Calculated values for crystals that contain sulfur, band gaps

For 8 crystals that contain sulfur we calculated the band gaps with PBE, using CP2K. The results are collected in the table below. Before these calculations, all structures had been relaxed with PBEsol. The mean atomic mass in the table is not a calculated result. It follows directly from the formula.

```
crystal      structure  mean atomic mass (u)  band gap (eV)
Y3BiS2O4          Amm2                    60            2.4
Cd4HgSe4S          R3m                   100            0.2
ZrTiS4          P2_1/m                    45            0.5
Hg4Pb2Te3S3       P3m1                   141            0.0
AlAuS3              Cc                    64            0.2
Ta2SN             Amm2                   102            0.0
ZnS           P6_3/mmc                    49            1.6
Pd4TeSe3S4          P1                    77            0.0
```

In most rows, a larger band gap is paired with a lower mean atomic mass. Treat this as a tendency, not a rule. A counterexample: Y3BiS2O4 (band gap 2.4 eV, mean atomic mass 60 u) and ZrTiS4 (band gap 0.5 eV, mean atomic mass 45 u). The band gap of Y3BiS2O4 is larger, yet its mean atomic mass is higher.

These results do not establish that each crystal can be made. Some of them exist only as calculated structures.